For 9 crystals that contain zirconium, the density and volume per atom were calculated with PBEsol, using VASP. The results are given in the following table. The mean atomic mass given in the table was not a result of the calculations but followed directly from the chemical formula.

| crystal | density (g/cm³) | mean atomic mass (u) | volume per atom (Å³) |
|---|---|---|---|
| ZrHfGe2O8 (Amm2) | 7.178 | 45 | 10.5 |
| Ba2Zr2V3O12 (R-3) | 5.800 | 42 | 12.1 |
| Zr3CN2 (P6_3/mmc) | 7.158 | 52 | 12.1 |
| ZrCo6Si3Ge3 (P-6m2) | 7.779 | 57 | 12.3 |
| Sr2Zr2Ni3O8 (I4/mmm) | 5.844 | 44 | 12.5 |
| Zr2In2CN3 (P4/mmm) | 7.684 | 58 | 12.6 |
| ZrSnPb2O6 (Imm2) | 8.446 | 72 | 14.2 |
| BaZrIr6Si4 (P6/mmm) | 12.645 | 125 | 16.4 |
| ZrCu (Cmcm) | 7.588 | 77 | 16.9 |

Crystals with a higher mean atomic mass generally also had a higher density. This did not hold for ZrCu and ZrCo6Si3Ge3. The mean atomic mass of ZrCu, 77 u, exceeded that of ZrCo6Si3Ge3, 57 u, but the density of ZrCu was lower, at 7.588 g/cm³ against 7.779 g/cm³. The density ranged from 5.800 g/cm³ for Ba2Zr2V3O12 to 12.645 g/cm³ for BaZrIr6Si4. Averaged over the 4 crystals that contain oxygen, the density was 6.817 g/cm³, compared with 8.571 g/cm³ for the remaining crystals.

The calculations themselves did not show that all the crystals were attainable, and some were known only as theoretical structures.